For 10 elemental crystals, the volume per atom and density were computed at the RPBE level with VASP. The values are given in the table.

```
crystal	volume per atom (Å³)	density (g/cm³)
K (Pm-3m)	86.30	0.8
As (Pm-3n)	20.09	6.2
Sr (Pm-3m)	62.45	2.3
Y (P6/mmm)	33.81	4.4
In (P6_3/mmc)	28.80	6.6
Te (hcp)	32.57	6.5
Te (R-3m)	33.76	6.3
Cu (Pm-3n)	12.80	8.2
Nb (bcc)	18.40	8.4
Ba (fcc)	70.43	3.2
```

The extremes of the density were 8.4 g/cm³ for Nb and 0.8 g/cm³ for K. A larger volume per atom was, as a rule, accompanied by a lower density. One deviation concerned Te (hcp) and As. Although Te (hcp) had the larger volume per atom, with 32.57 Å³ against 20.09 Å³, its density (6.5 g/cm³) was higher than that of As (6.2 g/cm³). Density is the mean atomic mass divided by the volume per atom. For Te (hcp), the mean atomic mass of 127.60 u, against 74.92 u for As, was large enough to make it the denser crystal even though its volume per atom was larger.